This table holds calculated surface energy and mean nearest-neighbour distance of 12 films with (100) faces. Method: PET-OMat-S, program: UPET.

```
crystal          crystal structure    film  surface energy (J/m²)  mean nearest-neighbour distance (Å)
InBi(100)                   P4/nmm   7.4 Å                    0.3                                3.238
Th2CoN3(100)                  Immm   3.5 Å                    1.2                                2.073
TiGa3(100)                  I4/mmm   7.5 Å                    1.3                                2.690
Zn5Se2S3(100)                   C2   4.3 Å                    0.6                                2.257
CoAuSi2(100)                Pmn2_1   3.5 Å                    1.0                                2.258
GaInO3(100)                   C2/m   6.4 Å                    0.4                                1.936
Si5Ge2C(100)                   I-4  13.2 Å                    1.4                                2.128
PtRu(100)                   Pmn2_1   4.1 Å                    2.3                                2.501
Sr2CuBr2O2(100)             I4/mmm   4.0 Å                    0.6                                2.381
CoNi2(100)                    C2/m   6.0 Å                    2.2                                2.458
InAu3(100)                    Pmmn   4.8 Å                    0.5                                2.921
W2MoSi6(100)                  C2/m  11.7 Å                    2.2                                2.564
```

Of all crystals here, InBi(100) has the largest mean nearest-neighbour distance and GaInO3(100) the smallest. The surface energy does not follow the mean nearest-neighbour distance in any clear way here.